Calculations with LDA in VASP have now been completed for 12 films that contain boron, and the table presents the resulting electron affinity and band gap. All calculations start from structures that had previously been relaxed with PBE.

```
crystal        crystal structure                     film  electron affinity (eV)  band gap (eV)
B2PN(11-20)                  R3m                    8.7 Å                    4.89            0.2
AlBN2(11-20)                P3m1                    8.6 Å                    2.75            2.7
BN(110)              zinc blende                   12.8 Å                    4.60            2.4
AlBAs2(11-20)                R3m                   16.7 Å                    4.65            0.2
LiBC(11-20)             P6_3/mmc                    5.5 Å                    3.68            0.8
BP(10-10)               wurtzite                   13.8 Å                    4.71            0.4
B7As2P5(110)                   –  11 Å, As at the surface                    5.22            0.2
B7P5N2(110)                    –   11 Å, N at the surface                    4.92            0.3
AlB2N3(100)                 Imm2                    6.8 Å                    3.67            2.2
LaBO3(010)                P2_1/m                   10.3 Å                    3.04            3.7
LiGeBO4(100)                 I-4                    9.1 Å                    4.29            3.2
Ca3BN3(110)               P4/mmm                    7.6 Å                    2.44            0.8
```

A larger electron affinity is, for the most part, accompanied by a smaller band gap. One departure from the trend concerns LiGeBO4(100) and Ca3BN3(110). With an electron affinity of 4.29 eV, LiGeBO4(100) lies above Ca3BN3(110) at 2.44 eV, but its band gap, 3.2 eV, is larger than that of Ca3BN3(110), 0.8 eV.